Point defects in crystals that contain titanium: defect formation energy and maximum shift of a host atom

The table holds 18 point defects in crystals that contain titanium with their defect formation energy and maximum shift of a host atom, all calculated with SevenNet-l3i5+D3(BJ) using SevenNet.

| crystal | crystal structure | defect | defect formation energy (eV) | max. shift of a host atom (Å) |
|---|---|---|---|---|
| ZrHf2TiO8 | Pm | Hf vacancy (site 1 of 2), cell of 23 atoms | 16.27 | 0.46 |
| Zr2HfTiO8 | I-4 | Zr vacancy (4-fold site), cell of 23 atoms | 15.98 | 0.52 |
| BaSrTi2O6 | R3m | Ti vacancy (site 1 of 2), cell of 29 atoms | 14.23 | 0.33 |
| TiSi2O6 | C222 | Si vacancy, cell of 35 atoms | 13.12 | 1.22 |
| Ba4Ti2PtO10 | Cmce | Ti vacancy, cell of 33 atoms | 12.56 | 0.42 |
| Mg2TiSiO6 | Cm | O vacancy (next to 1 Si), cell of 29 atoms | 6.14 | 0.30 |
| ZrTiN2O | Cc | N vacancy (site 1 of 2), cell of 29 atoms | 3.51 | 0.14 |
| La2Ti2SiO9 | C2/m | Si interstitial, cell of 29 atoms | 3.13 | 0.92 |
| TiSnS4 | P-3m1 | S-on-Sn antisite, −1.2% biaxial strain in the (0001) plane, cell of 24 atoms | 3.12 | 0.13 |
| ZrTiSe2S2 | P3m1 | S vacancy (next to 3 Ti), −3% biaxial strain in the (0001) plane, cell of 23 atoms | 2.93 | 0.14 |
| TiO2 | P4_2/mnm | O interstitial, cell of 25 atoms | 1.69 | 0.85 |
| TiSnSeS3 | P3m1 | S vacancy (site 2 of 6), cell of 35 atoms | 1.58 | 0.81 |
| TiPtGe | I-4m2 | Ge interstitial, +0.8% biaxial strain in the (001) plane, cell of 25 atoms | 1.34 | 2.38 |
| ZrHfTiGeO8 | I-4 | F interstitial, cell of 25 atoms | 0.81 | 0.62 |
| Ti2Si3C5 | R3m | C vacancy (site 4 of 5), cell of 39 atoms | 0.72 | 0.34 |
| MgTiO3 | R-3 | Ti-on-Mg antisite, cell of 40 atoms | 0.71 | 0.07 |
| TiSnSe4 | P3m1 | Sn interstitial, cell of 25 atoms | 0.05 | 0.35 |
| ZrTi3O8 | P1 | Li interstitial, cell of 25 atoms | −0.62 | 0.27 |

There is no clear trend linking the maximum shift of a host atom to the defect formation energy across these rows. The maximum shift of a host atom runs from 0.07 Å for the Ti-on-Mg antisite in MgTiO3 up to 2.38 Å for the Ge interstitial in TiPtGe. The defects here are neutral. Their energies refer to exchanging atoms with the pure elements.